For 17 crystals that contain gallium, the shear modulus, density and mean nearest-neighbour distance were calculated with PET-MAD-S 1.6 using UPET 0.3.1. The values are given below. The mean atomic mass in the table is not a result of the calculations but follows directly from the formula.

\begin{tabular}{lrrrr}
\hline
crystal & mean atomic mass (u) & shear modulus (GPa) & density (g/cm³) & mean nearest-neighbour distance (Å) \\
\hline
Al2GaH9 (P-3m1) & 11.1 & 44.56 & 1.84 & 1.7043 \\
GaBP2 (Cm) & 35.6 & 86.67 & 3.82 & 2.0722 \\
Al3GaIn2Sb6 (Cm) & 92.6 & 25.52 & 4.94 & 2.6924 \\
Ga5SbAs3P (Cm) & 72.6 & 40.30 & 5.16 & 2.4402 \\
Ga2In4Sb3P3 (P3m1) & 88.1 & 25.17 & 5.18 & 2.5768 \\
AlGa2InSb4 (Ima2) & 96.0 & 24.72 & 5.22 & 2.6919 \\
Ga3SbAs2 (P3m1) & 80.1 & 36.58 & 5.36 & 2.4840 \\
AlGaSeO6 (P-42\_1m) & 30.2 & 134.91 & 5.42 & 1.8266 \\
Ga4As3N (P-43m) & 64.7 & 45.32 & 5.53 & 2.2033 \\
Ga3InSb4 (P-43m) & 101.4 & 25.71 & 5.53 & 2.6903 \\
YGa3N4 (P-43m) & 44.3 & 64.90 & 5.69 & 2.0109 \\
AlGa3In2N6 (P31m) & 45.8 & 90.27 & 6.09 & 1.9502 \\
Sc3GaIn2N6 (P2/m) & 43.2 & 110.90 & 6.28 & 2.2310 \\
Ga3Bi2P (Imm2) & 109.7 & 30.30 & 6.59 & 2.5028 \\
AlGaAg2O4 (P-3m1) & 47.1 & 53.60 & 6.79 & 1.9937 \\
GaSb (Immm) & 95.7 & 25.02 & 6.82 & 2.8373 \\
CaZrGa2Pb2 (Amm2) & 114.2 & 27.91 & 7.68 & 2.8884 \\
\hline
\end{tabular}

The lowest shear modulus is obtained for AlGa2InSb4 (24.72 GPa) and the highest shear modulus for AlGaSeO6 (134.91 GPa). Where a crystal has a higher shear modulus than another, its mean nearest-neighbour distance is in most cases smaller. Exceptions exist, such as Sc3GaIn2N6 compared with Al2GaH9. The shear modulus of Sc3GaIn2N6 (110.90 GPa) is higher than that of Al2GaH9 (44.56 GPa), but its mean nearest-neighbour distance (2.2310 Å) is larger than 1.7043 Å. Al2GaH9 and Ga4As3N have almost the same shear modulus (44.56 GPa and 45.32 GPa), but clearly differ in mean nearest-neighbour distance (1.7043 Å and 2.2033 Å). Of the crystals listed, 7 contain antimony. Their mean shear modulus is 29.00 GPa, against 68.93 GPa for the remainder.

It cannot be concluded from such calculations that every one of these crystals can be synthesised. Some are known only as hypothetical structures.